Calculations with PBE+D3(BJ) in Quantum ESPRESSO 7.5 gave the formation energy and volume per atom listed here. The table holds 15 crystals that contain phosphorus.

| crystal | formation energy (eV/atom) | volume per atom (Å³) |
|---|---|---|
| Hg6SbP (P-6m2) | 0.281 | 23.355 |
| Ga6PN5 (P-6m2) | 0.228 | 16.806 |
| SnPbP2 (P3m1) | 0.105 | 30.197 |
| GeSnP2 (R3m) | 0.082 | 26.237 |
| SiPCl (Ima2) | -0.168 | 24.869 |
| In2AsP (R3m) | -0.171 | 27.070 |
| AlGaSbP (P3m1) | -0.232 | 24.173 |
| Al6PN5 (P-6m2) | -0.279 | 16.460 |
| Al4B4AsP3N4 (P-6m2) | -0.380 | 14.293 |
| B6PN5 (P-6m2) | -0.523 | 10.157 |
| Al2PCl (Pmn2_1) | -0.580 | 24.265 |
| SrPbPI (Pmm2) | -0.686 | 43.099 |
| Ba3BiP (P-6m2) | -0.737 | 48.110 |
| B6PN5 (Amm2) | -0.795 | 10.021 |
| SbPO4 (P2_1/m) | -1.879 | 13.559 |

Formation energy does not tell us much about volume per atom here. There is no clear pattern. Consider the 3 crystals that contain boron. On average their volume per atom is 11.490 Å³. The remaining crystals average 26.517 Å³.